Results for crystals of three elements: mean nearest-neighbour distance and elastic constant C11

We calculated the mean nearest-neighbour distance and elastic constant C11 of 6 crystals of three elements with SOGGA11 as implemented in VASP, and the values are collected in the table.

```
crystal           mean nearest-neighbour distance (Å)  C11 (GPa)
Ba2AuP (Heusler)                                3.439       69.6
ZnSnAs2 (I-42d)                                 2.512       81.4
Ca2AuP (Heusler)                                3.142      111.3
V2SnC (P6_3/mmc)                                2.292      219.0
Mg3BN3 (P4/mmm)                                 1.758      259.9
RuSbO3 (R3c)                                    2.068      282.5
```

The elastic constant C11 was highest for RuSbO3 (282.5 GPa) and lowest for Ba2AuP (69.6 GPa). Crystals with a larger mean nearest-neighbour distance generally had a lower elastic constant C11, although the trend was not strict. Compared with ZnSnAs2, Ca2AuP had a larger mean nearest-neighbour distance (3.142 Å against 2.512 Å) but a higher elastic constant C11 (111.3 GPa against 81.4 GPa), contrary to the trend.